### Computed distance to the site's neighbours and change in volume per atom for point defects in crystals that contain oxygen

For 11 point defects in crystals that contain oxygen, the distance to the site's neighbours and change in volume per atom were calculated with CHGNet 0.3.0+D3(BJ). The calculations were performed with the chgnet package, and the results are collected in the table.

```
crystal    crystal structure                                          defect  mean distance to neighbours (Å)  change in volume (%)
Ba2LaNbO6               C2/m                                        16.7% Cl                            2.713                  10.3
HfSO                   P2_13                       F-doped, cell of 24 atoms                            2.200                   0.9
BaZrO3      cubic perovskite                      Fe-doped, cell of 40 atoms                            2.071                  −1.5
Na2PtO3                 Fddd                      Ga-doped, cell of 24 atoms                            2.050                  −1.4
MgZnO2                Pmn2_1  12.5% N, +1% biaxial strain in the (001) plane                            1.994                   0.6
ZrGeO4                 I-4m2                      Ta-doped, cell of 30 atoms                            1.991                   1.2
Ta3VO10                 Amm2                                           10% N                            1.960                   2.4
CsAlO2                 Fd-3m                      Sn-doped, cell of 32 atoms                            1.940                   4.8
BPO4                     I-4                                        12.5% Zn                            1.907                   3.4
MgZn2O3                   R3                      Ga-doped, cell of 24 atoms                            1.893                  −0.1
NaNO3                   R-3c                                          25% Si                            1.573                   6.4
```

No clear relation between the change in volume per atom and the distance to the site's neighbours is apparent in this table. The distance to the site's neighbours is largest for Ba2LaNbO6 with 16.7% Cl (2.713 Å) and smallest for NaNO3 with 25% Si (1.573 Å).